## Memo on formation energy, density and lattice parameter a of crystals of the NiAs type

For 9 crystals of the NiAs type I calculated the formation energy, density and lattice parameter a with PBE in VASP 6.6.1. The results are in the table that follows.

```
crystal	formation energy (eV/atom)	density (g/cm³)	a (Å)
SiSn	0.402	5.3	3.859
BiSb	0.088	8.3	4.427
SnSb	0.026	6.7	4.295
CuSe	-0.061	6.9	3.868
PdSe	-0.266	8.2	3.876
HfSi	-0.439	8.5	3.737
ZrSi	-0.502	4.8	3.740
PtSi	-0.575	11.5	3.739
LuS	-1.771	8.6	3.666
```

Lattice parameter a and formation energy broadly move together. Most crystals with a larger lattice parameter a also have a higher formation energy. Not every crystal fits. Compared with SiSn, SnSb has a larger lattice parameter a (4.295 Å versus 3.859 Å) but a lower formation energy (0.026 eV/atom versus 0.402 eV/atom). The lattice parameter a ranges from 3.666 Å for LuS to 4.427 Å for BiSb.